### Calculated mean nearest-neighbour distance, formation energy and density of crystals that contain gold

Calculations with PBEsol in VASP 6.6.1 give the mean nearest-neighbour distance, formation energy and density of the 8 crystals that contain gold listed below. The mean atomic mass is not a calculated result. It follows directly from the formula.

```json
[
  {"crystal": "In2CuAu (P3m1)", "mean nearest-neighbour distance (Å)": 2.698, "formation energy (eV/atom)": 0.08, "density (g/cm³)": 10.48, "mean atomic mass (u)": 122.5},
  {"crystal": "Au3Sn (Imm2)", "mean nearest-neighbour distance (Å)": 2.821, "formation energy (eV/atom)": -0.05, "density (g/cm³)": 15.71, "mean atomic mass (u)": 177.4},
  {"crystal": "KAu2BN2 (I4/mmm)", "mean nearest-neighbour distance (Å)": 1.969, "formation energy (eV/atom)": 0.37, "density (g/cm³)": 8.72, "mean atomic mass (u)": 78.6},
  {"crystal": "Nb2AuBiO6 (Pmm2)", "mean nearest-neighbour distance (Å)": 2.062, "formation energy (eV/atom)": -1.93, "density (g/cm³)": 8.80, "mean atomic mass (u)": 68.8},
  {"crystal": "InAuS3 (C2/c)", "mean nearest-neighbour distance (Å)": 2.397, "formation energy (eV/atom)": -0.25, "density (g/cm³)": 6.31, "mean atomic mass (u)": 81.6},
  {"crystal": "Cu2AuBi (F-43m)", "mean nearest-neighbour distance (Å)": 2.831, "formation energy (eV/atom)": 0.29, "density (g/cm³)": 12.66, "mean atomic mass (u)": 133.3},
  {"crystal": "In2Au2SnSb (Amm2)", "mean nearest-neighbour distance (Å)": 2.844, "formation energy (eV/atom)": -0.15, "density (g/cm³)": 9.83, "mean atomic mass (u)": 144.0},
  {"crystal": "Cu6AuPt (Fm-3m)", "mean nearest-neighbour distance (Å)": 2.609, "formation energy (eV/atom)": -0.11, "density (g/cm³)": 12.78, "mean atomic mass (u)": 96.7}
]
```

Of all entries, In2Au2SnSb shows the largest mean nearest-neighbour distance and KAu2BN2 the smallest mean nearest-neighbour distance. In general, the mean atomic mass is higher where the mean nearest-neighbour distance is larger, though not in every case. Nb2AuBiO6 and KAu2BN2 go against the tendency. With 2.062 Å against 1.969 Å, the mean nearest-neighbour distance of Nb2AuBiO6 is larger, while its mean atomic mass, 68.8 u, is lower than that of KAu2BN2, 78.6 u. For Au3Sn and Cu2AuBi, the mean nearest-neighbour distances almost match at 2.821 Å and 2.831 Å, yet the mean atomic masses are clearly apart, 177.4 u against 133.3 u.